Point defects in crystals that contain beryllium: maximum shift of a host atom, density of states near the Fermi level and defect formation energy

Here we collect the maximum shift of a host atom, density of states near the Fermi level and defect formation energy of 12 point defects in crystals that contain beryllium. The values come from calculations with PBEsol, run in GPAW 26.7.0.

```
crystal,crystal structure,defect,max. shift of a host atom (Å),DOS within 0.4 eV of the Fermi level (states/eV per atom),defect formation energy (eV)
Be2Mo,P6_3/mmc,"Mo-on-Be antisite (site 2 of 2), cell of 36 atoms",0.14,0.354,3.94
TaBe12,I4/mmm,"Ta-on-Be antisite (14-fold site), cell of 26 atoms",0.69,0.194,3.43
TaVBe2B2,P-6m2,"B vacancy, cell of 23 atoms",0.10,0.322,3.12
Ta2Be,I4/mcm,"Be vacancy, cell of 23 atoms",0.14,0.793,2.04
MnBe2,P6_3/mmc,"Be vacancy (site 1 of 2), cell of 35 atoms",0.06,0.625,1.98
BeCo2Si,Heusler,"Co-on-Be antisite, cell of 32 atoms",0.04,0.606,1.94
TiBe12,I4/mmm,"Be vacancy (12-fold site), cell of 25 atoms",0.12,0.223,1.53
YNbBe2Si2,P-3m1,"Be-on-Si antisite, +2% biaxial strain in the (0001) plane, cell of 24 atoms",0.07,0.320,1.30
BeGeAsP,R3m,"As-on-Ge antisite, cell of 28 atoms",0.06,0.144,1.01
CaBe2Ge2,P4/nmm,"Be vacancy (4-fold site), cell of 29 atoms",0.08,0.217,0.90
Be4GaRe,F-43m,"H interstitial, cell of 25 atoms",0.15,0.446,0.35
Ti3Be2Ga,P-3m1,"Ga-on-Be antisite, cell of 36 atoms",0.65,0.720,-0.46
```

In this table, the defect formation energy of the Mo-on-Be antisite in Be2Mo is the highest, at 3.94 eV. That of the Ga-on-Be antisite in Ti3Be2Ga is the lowest, at −0.46 eV. The maximum shift of a host atom and the defect formation energy appear unrelated in this table. A mean defect formation energy of 2.86 eV holds for the 3 crystals that contain tantalum. The other crystals have a mean defect formation energy of 1.39 eV. Only neutral defects are considered. The energies are for atoms exchanged with the pure elements.